Calculated work function, surface energy, density of states near the Fermi level and mean nearest-neighbour distance of films that contain tantalum

For 10 films that contain tantalum we list here the work function, surface energy, density of states near the Fermi level and mean nearest-neighbour distance, which were obtained from calculations with PBE, carried out in Quantum ESPRESSO.

```
crystal         crystal structure   film  work function (eV)  surface energy (J/m²)  DOS within 0.2 eV of the Fermi level (states/eV per atom)  mean nearest-neighbour distance (Å)
TaMo4(010)                   Fmmm  4.5 Å                4.53                  2.658                                                      1.094                                2.573
TaW(110)                CsCl type  6.9 Å                4.76                  2.955                                                      0.926                                2.776
TaNbC2(11-20)               P-6m2  9.2 Å                3.92                  2.426                                                      0.560                                2.166
TaN(10-10)                  P-62m  6.0 Å                3.70                  3.279                                                      0.557                                1.983
Ta2NbV2C5(010)               Immm  4.4 Å                3.50                  1.521                                                      0.459                                2.090
HfTa2V2C5(010)               Imm2  4.4 Å                3.42                  1.562                                                      0.453                                2.106
TaNiSi2(100)               Pmn2_1  8.2 Å                4.41                  1.152                                                      0.435                                2.399
TaWN2(11-20)                 P3m1  7.7 Å                3.67                  1.164                                                      0.416                                1.990
Ta2NbC3(010)                 Immm  6.7 Å                3.49                  1.514                                                      0.370                                2.164
ZrTa2C3(010)                 Immm  6.8 Å                3.34                  1.490                                                      0.215                                2.197
```

The density of states near the Fermi level and the work function tend to go together: where the density of states near the Fermi level is higher, the work function is mostly larger as well. The tendency does not hold everywhere. Compared with TaNiSi2(100), TaN(10-10) has the higher density of states near the Fermi level (0.557 states/eV per atom against 0.435 states/eV per atom) but a work function that is smaller, 3.70 eV against 4.41 eV. The 5 crystals that contain carbon have a mean work function of 3.53 eV, whereas the others average 4.21 eV. The largest work function in the table belongs to TaW(110) and the smallest to ZrTa2C3(010), the two values being 4.76 eV and 3.34 eV.